# Comparison of maximum atomic spin moment, distance to the site's neighbours, gap between filled and empty levels and change in volume per atom across point defects in crystals that contain niobium

The values of maximum atomic spin moment, distance to the site's neighbours, gap between filled and empty levels and change in volume per atom shown here for 7 point defects in crystals that contain niobium come from PBEsol calculations carried out in the unnamed code.

```
crystal	crystal structure	defect	max. spin moment of an atom (μB)	mean distance to neighbours (Å)	gap between filled and empty levels (eV)	change in volume (%)
Nb2O5	C2/c	N-doped, cell of 28 atoms	0.6	2.11	0.88	0.9
Ta3NbO10	Amm2	N-doped, cell of 28 atoms	0.5	1.96	0.63	1.6
YNbO4	C2/c	3.12% N	0.5	1.96	0.53	0.3
NbGaO4	C2/m	Pb-doped, cell of 36 atoms	0.2	2.27	0.15	4.5
LiNbO3	R3c	Pb-doped, cell of 40 atoms	0.1	2.15	0.00	1.8
Li2TaNbO6	R3	Sn-doped, cell of 40 atoms	0.1	2.06	0.00	0.7
TaNbO5	P1	Ti-doped, cell of 42 atoms	0.1	1.91	0.00	-0.5
```

On the whole, crystals with a larger change in volume per atom also have a larger distance to the site's neighbours, though the trend is not strict. This does not hold for N-doped Ta3NbO10 and Sn-doped Li2TaNbO6. The change in volume per atom of N-doped Ta3NbO10 is larger (1.6 % against 0.7 %), but its distance to the site's neighbours of 1.96 Å is smaller than the 2.06 Å of Sn-doped Li2TaNbO6. Taking only the 3 crystals that contain tantalum, the mean distance to the site's neighbours is 1.98 Å. For the others it is 2.12 Å. The distance to the site's neighbours is largest for Pb-doped NbGaO4 and smallest for Ti-doped TaNbO5, at 2.27 Å and 1.91 Å respectively.